**Results for crystals of two elements: mean nearest-neighbour distance and density of states near the Fermi level**

The table below gives the mean nearest-neighbour distance and density of states near the Fermi level of 8 crystals of two elements, as calculated with HISS in the unnamed code. The mean atomic mass in the table was not calculated but follows from the formula of each crystal.

```json
[
  {"crystal": "MoB (I4_1/amd)", "mean nearest-neighbour distance (Å)": 2.07, "DOS within 0.2 eV of the Fermi level (states/eV per atom)": 0.26, "mean atomic mass (u)": 53},
  {"crystal": "Y3N2 (R-3m)", "mean nearest-neighbour distance (Å)": 2.39, "DOS within 0.2 eV of the Fermi level (states/eV per atom)": 0.49, "mean atomic mass (u)": 59},
  {"crystal": "Ti5Ru3 (P4/mmm)", "mean nearest-neighbour distance (Å)": 2.63, "DOS within 0.2 eV of the Fermi level (states/eV per atom)": 0.49, "mean atomic mass (u)": 68},
  {"crystal": "VMo2 (I4/mmm)", "mean nearest-neighbour distance (Å)": 2.65, "DOS within 0.2 eV of the Fermi level (states/eV per atom)": 0.35, "mean atomic mass (u)": 81},
  {"crystal": "Ti5Ir3 (P4/mmm)", "mean nearest-neighbour distance (Å)": 2.67, "DOS within 0.2 eV of the Fermi level (states/eV per atom)": 0.20, "mean atomic mass (u)": 102},
  {"crystal": "Zr5Se4 (I4/m)", "mean nearest-neighbour distance (Å)": 2.75, "DOS within 0.2 eV of the Fermi level (states/eV per atom)": 0.52, "mean atomic mass (u)": 86},
  {"crystal": "CdPt3 (Cu3Au type)", "mean nearest-neighbour distance (Å)": 2.82, "DOS within 0.2 eV of the Fermi level (states/eV per atom)": 0.73, "mean atomic mass (u)": 174},
  {"crystal": "Zr3Ag (I4/mmm)", "mean nearest-neighbour distance (Å)": 3.04, "DOS within 0.2 eV of the Fermi level (states/eV per atom)": 0.98, "mean atomic mass (u)": 95}
]
```

A tendency can be seen for the mean nearest-neighbour distance to be larger where the mean atomic mass is higher. Against this tendency, Ti5Ir3 has a higher mean atomic mass than Zr5Se4 (102 u against 86 u) and still a smaller mean nearest-neighbour distance (2.67 Å against 2.75 Å). The mean nearest-neighbour distance is largest for Zr3Ag (3.04 Å) and smallest for MoB (2.07 Å).